### Sheets that contain tellurium compared by minimum direct gap, ionisation energy and electron affinity

The table below gives the minimum direct gap, ionisation energy and electron affinity of 7 sheets that contain tellurium, calculated with HSEsol in VASP. The structures used here had already been relaxed with another method, r2SCAN+D3(BJ).

\begin{tabular}{lrrrr}
\hline
crystal & form & minimum direct gap (eV) & ionisation energy (eV) & electron affinity (eV) \\
\hline
Bi2Te2Se & single layer & 1.6 & 5.893 & 4.58 \\
Bi2Te2S & single layer & 1.7 & 5.925 & 4.53 \\
Sb4Te5Se & 3 layers & 0.5 & 5.046 & 4.52 \\
BiSbTe2Se & single layer & 1.4 & 5.545 & 4.45 \\
BiSb5Te9 & 2 layers & 0.7 & 5.175 & 4.44 \\
Sb2Te3 & 2 layers & 0.7 & 5.101 & 4.41 \\
In2TeSe & single layer & 2.1 & 6.145 & 4.05 \\
\hline
\end{tabular}

In most cases, going to a crystal with a larger minimum direct gap also brings a higher ionisation energy. The 4 crystals that contain antimony have a mean minimum direct gap of 0.8 eV. For the others the mean is 1.8 eV. The minimum direct gap runs from 0.5 eV for Sb4Te5Se up to 2.1 eV for In2TeSe.